Calculations with PBEsol, carried out in the unnamed code, provide the density of states near the Fermi level and change in volume per atom of the 15 hafnium-doped crystals listed below.

| crystal | crystal structure | defect | DOS within 0.4 eV of the Fermi level (states/eV per atom) | change in volume (%) |
|---|---|---|---|---|
| Sc2C | CdI2 type | Hf-doped, cell of 27 atoms | 0.828 | -0.71 |
| Zr5Ge3 | P6_3/mcm | Hf-doped, cell of 32 atoms | 0.536 | -0.19 |
| Zr5Ga3O | P6_3/mcm | Hf-doped, cell of 36 atoms | 0.618 | -0.18 |
| ZrOs2 | P6_3/mmc | Hf-doped, cell of 36 atoms | 0.889 | -0.08 |
| MoN | P6_3/mmc | Hf-doped, cell of 72 atoms | 0.411 | 0.45 |
| Ta2Ni3 | P4/nmm | Hf-doped, cell of 40 atoms | 0.509 | 0.49 |
| TaCo3 | Cu3Au type | Hf-doped, cell of 32 atoms | 1.133 | 0.60 |
| Ti5Sn3 | P6_3/mcm | Hf-doped, cell of 32 atoms | 0.905 | 0.62 |
| Au | fcc | Hf-doped, cell of 27 atoms | 0.361 | 0.75 |
| W | Pm-3n | Hf-doped, cell of 32 atoms | 0.474 | 0.78 |
| TiW | Cmmm | Hf-doped, cell of 32 atoms | 1.231 | 0.85 |
| Au5Sn | R32 | Hf-doped, cell of 24 atoms | 0.339 | 0.87 |
| Ti5Si3 | P6_3/mcm | Hf-doped, cell of 48 atoms | 0.700 | 0.92 |
| Ti2SiGe | P2_1/m | Hf-doped, cell of 32 atoms | 0.445 | 1.02 |
| Ru | hcp | Hf-doped, cell of 36 atoms | 0.824 | 1.28 |

Within this set of crystals, the change in volume per atom shows no evident dependence on the density of states near the Fermi level. At 1.231 states/eV per atom, the density of states near the Fermi level of Hf-doped TiW is the highest in this set. That of Hf-doped Au5Sn, at 0.339 states/eV per atom, is the lowest. Hf-doped Sc2C and Hf-doped Ru have almost equal densities of states near the Fermi level, 0.828 states/eV per atom and 0.824 states/eV per atom. Their changes in volume per atom, however, are clearly different: -0.71 % and 1.28 %.